## Table of distance to the site's neighbours and change in volume per atom for antimony-doped crystals that contain silicon

The table below lists the distance to the site's neighbours and change in volume per atom of 18 antimony-doped crystals that contain silicon, as I calculated them with r2SCAN in VASP.

```
crystal       crystal structure                      defect  mean distance to neighbours (Å)  change in volume (%)
Sr2SiCN4                   C2/m  Sb-doped, cell of 32 atoms                           1.8992                   0.8
SnSiO4                     Cmmm  Sb-doped, cell of 24 atoms                           2.0760                   1.7
Mg4Si2GeSnN8                 P1  Sb-doped, cell of 32 atoms                           2.0848                   4.1
Mg2SiSnO6                    R3  Sb-doped, cell of 40 atoms                           2.1006                   4.8
Zr3SiO8                    Cmmm  Sb-doped, cell of 24 atoms                           2.1176                   0.3
Si4GeC3                    Amm2  Sb-doped, cell of 32 atoms                           2.4202                   1.3
Si5C                      P-6m2  Sb-doped, cell of 36 atoms                           2.5111                   2.3
Ni3Si                Cu3Au type  Sb-doped, cell of 32 atoms                           2.5468                   2.6
Si3Ge                     P-3m1  Sb-doped, cell of 32 atoms                           2.5654                   1.5
SiGe                     P6_3mc  Sb-doped, cell of 32 atoms                           2.6011                   2.0
Si5Ge2Sn                   P3m1  Sb-doped, cell of 32 atoms                           2.6022                   1.6
Si7Sn                     I-42m  Sb-doped, cell of 32 atoms                           2.6051                  -0.2
Si5Ge6Sn                     Pm  Sb-doped, cell of 24 atoms                           2.6086                   2.2
RhSi                      P2_13  Sb-doped, cell of 32 atoms                           2.6115                   2.3
Si2Sn                        Pm  Sb-doped, cell of 24 atoms                           2.6873                   0.0
Si3Ge5Sn2                   R3m  Sb-doped, cell of 30 atoms                           2.7116                   2.3
W2Si3Ge                    P2/m  Sb-doped, cell of 24 atoms                           2.7341                   2.3
Nb3Si                     Pm-3n  Sb-doped, cell of 32 atoms                           2.9350                   1.5
```

The change in volume per atom and the distance to the site's neighbours do not appear to be related in any clear way here. The change in volume per atom of Sb-doped Mg2SiSnO6, 4.8 %, is the largest in the table, and that of Sb-doped Si7Sn, -0.2 %, is the smallest.